Below are the band gap and surface energy for 12 films with (100) faces that contain chlorine. I computed every value with PBE in VASP.

| crystal | crystal structure | film | band gap (eV) | surface energy (J/m²) |
|---|---|---|---|---|
| LuTiClO3(100) | C2/m | 9.5 Å | 2.57 | 0.91 |
| FeCl2(100) | rutile | 8.9 Å | 0.00 | -0.01 |
| InAuAsCl(100) | Pmn2_1 | 8.1 Å | 0.60 | -0.01 |
| TiBrCl(100) | P4/nmm | 11.5 Å | 0.54 | 0.10 |
| Na4AgCl5(100) | Immm | 4.0 Å | 2.87 | 0.18 |
| Ag3BrCl2(100) | Immm | 6.0 Å | 0.69 | 0.29 |
| PbSbClO2(100) | Cmcm | 5.7 Å | 1.96 | 0.38 |
| Na3Ag2Cl5(100) | C2/m | 11.5 Å | 2.35 | 0.38 |
| CuBiSCl2(100) | Cmcm | 8.0 Å | 0.94 | 0.19 |
| YClO(100) | P4/nmm | 7.8 Å | 4.42 | 0.63 |
| K4NaCl5(100) | C2/m | 19.1 Å | 3.71 | 0.33 |
| Tl2Ag2AsCl(100) | Pmn2_1 | 9.2 Å | 0.55 | 0.16 |

As a rough rule, a larger band gap comes with a higher surface energy in these crystals. One exception is Na4AgCl5(100): its band gap is larger than that of PbSbClO2(100) (2.87 eV against 1.96 eV), yet its surface energy is lower (0.18 J/m² against 0.38 J/m²).

K4NaCl5(100) and LuTiClO3(100) likewise do not fit. I get a larger band gap for K4NaCl5(100) (3.71 eV) than for LuTiClO3(100) (2.57 eV), and still the surface energy of K4NaCl5(100) (0.33 J/m²) is lower than that of LuTiClO3(100) (0.91 J/m²). Taking only the 3 crystals that contain oxygen, I get a mean surface energy of 0.64 J/m². The others give 0.18 J/m².